Calculated Poisson's ratio, shear modulus and volume per atom for crystals that contain molybdenum

The Poisson's ratio, shear modulus and volume per atom of 21 crystals that contain molybdenum are tabulated below. I obtained them from calculations with GFN1-xTB, carried out in tblite.

\begin{tabular}{lrrrr}
\hline
crystal & structure & Poisson's ratio & shear modulus (GPa) & volume per atom (Å³) \\
\hline
Nb2Mo2SeS5 & Pm & 0.2368 & 45 & 17.417 \\
Nb2Mo2Se3S3 & Pm & 0.2461 & 40 & 18.125 \\
Nb2Mo2Se5S & Pm & 0.2469 & 40 & 18.774 \\
WMoSe3S & P3m1 & 0.2489 & 32 & 18.726 \\
WMoSe2S2 & P3m1 & 0.2628 & 31 & 18.265 \\
Ti5MoC6 & C2/m & 0.2707 & 137 & 9.837 \\
TaWMo2Se3S5 & Pm & 0.2743 & 29 & 17.771 \\
NbWMo2Se8 & Pmm2 & 0.2798 & 26 & 18.925 \\
VW2MoS8 & Pmm2 & 0.2868 & 26 & 16.683 \\
TaW12Mo & P-1 & 0.2871 & 145 & 16.821 \\
NbWMoS6 & P1 & 0.2883 & 26 & 16.709 \\
TaW2MoS8 & P-6m2 & 0.2944 & 29 & 17.141 \\
TaW2MoS8 & P3m1 & 0.3022 & 27 & 17.122 \\
NbMo2S6 & Cm & 0.3030 & 23 & 16.903 \\
MoSe3 & Cmcm & 0.3036 & 18 & 23.366 \\
TaMo3S8 & P-6m2 & 0.3125 & 24 & 17.648 \\
NbWMo2S8 & P3m1 & 0.3219 & 23 & 17.149 \\
NbW2MoS8 & P3m1 & 0.3327 & 22 & 17.005 \\
Ti4MoN3 & P6\_3/mmc & 0.3364 & 70 & 11.539 \\
TiMoS4 & Pm & 0.3366 & 18 & 17.417 \\
WMo3Se12 & P4 & 0.3686 & 11 & 26.513 \\
\hline
\end{tabular}

I see a tendency for the shear modulus to run against the Poisson's ratio: where the Poisson's ratio is higher, the shear modulus is mostly lower. Not every crystal fits. Compared with NbWMo2Se8, Ti4MoN3 has a higher Poisson's ratio (0.3364 versus 0.2798) but a higher shear modulus (70 GPa versus 26 GPa). The 9 crystals that contain selenium have a mean Poisson's ratio of 0.2742. For the others the mean is 0.3060.